# The distance to the site's neighbours, substitution energy and change in volume per atom of point defects in crystals that contain germanium, as calculated

Below, the distance to the site's neighbours, substitution energy and change in volume per atom are listed for 12 point defects in crystals that contain germanium. These values were obtained from calculations with PBE in GPAW.

| crystal | crystal structure | defect | mean distance to neighbours (Å) | substitution energy (eV) | change in volume (%) |
|---|---|---|---|---|---|
| Ge | diamond | B-doped, cell of 54 atoms | 2.181 | 1.06 | -2.36 |
| SiGe5 | P3m1 | Ga-doped, cell of 24 atoms | 2.481 | 0.09 | 0.77 |
| SiGe7 | Amm2 | Al-doped, cell of 32 atoms | 2.482 | 0.27 | -0.09 |
| ZnGeAs2 | I-42d | Al-doped, cell of 32 atoms | 2.505 | 0.14 | 1.05 |
| Si5Ge7 | P3m1 | As-doped, cell of 36 atoms | 2.539 | 0.49 | 1.37 |
| SiGe3 | P3m1 | In-doped, cell of 32 atoms | 2.557 | 0.84 | 1.52 |
| Si3Ge4 | R3m | In-doped, cell of 42 atoms | 2.571 | 0.90 | 1.10 |
| Si5Ge | P-3m1 | Bi-doped, cell of 36 atoms | 2.660 | 1.71 | 1.58 |
| SiGe | P2_1/m | Bi-doped, −1.2% biaxial strain in the (001) plane, cell of 32 atoms | 2.698 | 1.51 | 1.66 |
| WGe2 | Immm | Ta-doped, +0.8% biaxial strain in the (100) plane, cell of 27 atoms | 2.761 | -0.78 | 0.32 |
| MoSiGe | I4mm | Pb-doped, cell of 27 atoms | 2.790 | 2.44 | 2.75 |
| Ge2SnTeSe2 | P3m1 | In-doped, cell of 24 atoms | 2.933 | 0.09 | -0.85 |

The change in volume per atom is largest for Pb-doped MoSiGe (2.75 %) and smallest for B-doped Ge (-2.36 %). A tendency can be seen for the substitution energy to be higher where the change in volume per atom is larger. An exception is seen with Al-doped ZnGeAs2 and B-doped Ge: Al-doped ZnGeAs2 has the larger change in volume per atom (1.05 % against -2.36 %), yet its substitution energy (0.14 eV) is lower than that of B-doped Ge (1.06 eV). A mean change in volume per atom of 1.33 % is found for the 8 crystals that contain silicon, compared with -0.46 % for the rest. Neutral defects were assumed throughout, with energies referred to exchange of atoms with the pure elements.